I ran PET-OMAD-S calculations in UPET 0.3.1 for 16 crystals of space group Pmm2 that contain tin and collected their density, formation energy and mean nearest-neighbour distance in the table below.

| crystal | density (g/cm³) | formation energy (eV/atom) | mean nearest-neighbour distance (Å) |
|---|---|---|---|
| Ag3Hg3Sn2 | 11.587 | 0.0305 | 2.9277 |
| Ag5PdSn2 | 10.429 | -0.1278 | 2.8404 |
| AlCu6Sn | 8.492 | -0.1007 | 2.5574 |
| In3Ag3SnSb | 8.281 | 0.0659 | 2.8880 |
| SnPb3Se4 | 7.833 | -0.5068 | 2.9747 |
| SnPb3Se2S2 | 7.494 | -0.5101 | 2.8915 |
| Zn6GeSn | 7.263 | 0.1272 | 2.6372 |
| SnPb3S4 | 7.125 | -0.5282 | 2.8559 |
| SnPbTeS | 6.906 | -0.3549 | 2.9295 |
| MoGeSnC | 6.652 | 0.6615 | 2.1663 |
| TaSi3SnC3 | 6.054 | 0.2947 | 2.0122 |
| SnGeSiC | 5.298 | 0.4186 | 2.1148 |
| GeSn2C5 | 5.255 | 0.7214 | 1.7850 |
| SiSn | 4.568 | 0.1336 | 2.5508 |
| Si3Ge4Sn | 4.490 | 0.0409 | 2.4252 |
| Si5Ge6Sn | 4.319 | 0.0333 | 2.4141 |

SnPb3Se4 has the largest mean nearest-neighbour distance in the table, at 2.9747 Å, and GeSn2C5 the smallest mean nearest-neighbour distance, at 1.7850 Å. In general, a higher formation energy goes with a smaller mean nearest-neighbour distance in this set, with some exceptions. Not every crystal fits. Compared with AlCu6Sn, In3Ag3SnSb has a higher formation energy (0.0659 eV/atom versus -0.1007 eV/atom) but a larger mean nearest-neighbour distance (2.8880 Å versus 2.5574 Å).